The band gap, longitudinal speed of sound and Poisson's ratio reported here for 8 crystals of space group R3 are calculated values. I obtained them with PBEsol, as implemented in VASP, and list them in the table.

| crystal | band gap (eV) | longitudinal speed of sound (km/s) | Poisson's ratio |
|---|---|---|---|
| Ba3Al3SiGe2H3 | 0.65 | 4.842 | 0.19 |
| Mg2SiGeO6 | 4.66 | 8.784 | 0.25 |
| Y3AlO6 | 4.57 | 6.907 | 0.30 |
| MgCdGe2O6 | 2.48 | 6.700 | 0.31 |
| LuScAlInO6 | 3.50 | 6.465 | 0.31 |
| Co3PdSi4 | 0.00 | 6.945 | 0.32 |
| PdPt3Te5Se3 | 0.00 | 3.925 | 0.37 |
| PdPt3Te3Se5 | 0.00 | 4.002 | 0.37 |

On the whole, the Poisson's ratio falls as the band gap rises: where the band gap is larger, the Poisson's ratio is mostly lower. I find a departure from this tendency in Y3AlO6 and Ba3Al3SiGe2H3. The band gap is 4.57 eV for Y3AlO6 and 0.65 eV for Ba3Al3SiGe2H3, so it is larger for Y3AlO6, yet the Poisson's ratio of Y3AlO6, 0.30, is higher than the 0.19 of Ba3Al3SiGe2H3. Averaged over the 4 crystals that contain oxygen, the band gap is 3.80 eV. For the other crystals the mean is 0.16 eV.

These calculations leave open whether each crystal can be made. Some of the structures exist only on paper.